Calculated mean nearest-neighbour distance and surface energy of films with (11-20) faces that contain antimony

The following table gives mean nearest-neighbour distance and surface energy for 13 films with (11-20) faces that contain antimony. The values were obtained with PET-OMAD-S, as implemented in UPET 0.3.1.

| crystal | crystal structure | film | mean nearest-neighbour distance (Å) | surface energy (J/m²) |
|---|---|---|---|---|
| Al2GaSb3(11-20) | P3m1 | 6.6 Å | 2.65 | 0.585 |
| GaInSbAs(11-20) | R3m | 6.6 Å | 2.56 | 0.412 |
| MgGeSb2(11-20) | P3m1 | 8.9 Å | 2.64 | 0.259 |
| CdSnSb2(11-20) | R3m | 4.7 Å | 2.75 | 0.353 |
| GeSb2Se4(11-20) | R-3m | 7.6 Å | 2.50 | 0.072 |
| AlIn2Sb3(11-20) | P3m1 | 6.8 Å | 2.74 | 0.475 |
| GaHgSbTe(11-20) | R3m | 11.1 Å | 2.66 | 0.293 |
| CsSbF6(11-20) | R-3 | 4.1 Å | 2.04 | 0.073 |
| GaInSbP(11-20) | R3m | 6.4 Å | 2.49 | 0.410 |
| Ga2SbAs(11-20) | P3m1 | 6.2 Å | 2.48 | 0.491 |
| GaCdSbSe(11-20) | R3m | 10.8 Å | 2.53 | 0.402 |
| GaIn4SbAs4(11-20) | R3m | 4.3 Å | 2.57 | 0.460 |
| AlInSbAs(11-20) | P3m1 | 6.5 Å | 2.54 | 0.525 |

Of the crystals listed, Al2GaSb3(11-20) has the highest surface energy (0.585 J/m²) and GeSb2Se4(11-20) the lowest (0.072 J/m²). Within this set, knowing the surface energy of a crystal says little about its mean nearest-neighbour distance. A mean surface energy of 0.528 J/m² is found for the 3 crystals that contain aluminium, against 0.323 J/m² for the remaining ones.